### Calculated density, mean nearest-neighbour distance and formation energy for crystals that contain cobalt

Calculated here with PET-OMat-S in UPET 0.3.1: density, mean nearest-neighbour distance and formation energy of 10 crystals that contain cobalt, one row per crystal. Mean atomic mass comes from the chemical formula, not from the calculations.

| crystal | mean atomic mass (u) | density (g/cm³) | mean nearest-neighbour distance (Å) | formation energy (eV/atom) |
|---|---|---|---|---|
| Co2SeC (Pmn2_1) | 52.21 | 7.2 | 2.004 | 0.147 |
| CoPd (WC type) | 82.68 | 10.3 | 2.634 | 0.095 |
| Co3Pd2 (R-3m) | 77.93 | 10.0 | 2.554 | 0.086 |
| Fe2Co7Pd (P3m1) | 63.06 | 9.1 | 2.473 | 0.067 |
| MnCoNi2 (C2/m) | 57.81 | 8.5 | 2.480 | 0.013 |
| Co2Ni3Pt3 (Pmmm) | 109.90 | 14.3 | 2.574 | −0.072 |
| Ta8Co3Ni (P422) | 140.26 | 15.0 | 2.564 | −0.243 |
| Al3CoCu (I4mm) | 40.69 | 5.1 | 2.523 | −0.291 |
| NbCo6Si3Ge3 (P6mm) | 57.59 | 7.7 | 2.385 | −0.361 |
| YCoS3 (cubic perovskite) | 48.80 | 4.5 | 2.423 | −0.745 |

Set side by side, density and mean atomic mass mostly move in the same direction, a higher density going with a higher mean atomic mass. An exception is Al3CoCu against YCoS3. Its density is higher (5.1 g/cm³ against 4.5 g/cm³), yet its mean atomic mass is lower (40.69 u against 48.80 u). Although the atoms of YCoS3 are heavier than those of Al3CoCu, YCoS3 is the less dense of the two. Its volume per atom of 17.92 Å³ against 13.33 Å³ accounts for this. At the top of the range sits Ta8Co3Ni, with a density of 15.0 g/cm³. YCoS3 is at the bottom with 4.5 g/cm³. The 3 crystals that contain nickel have a mean density of 12.6 g/cm³, against 7.7 g/cm³ for the rest.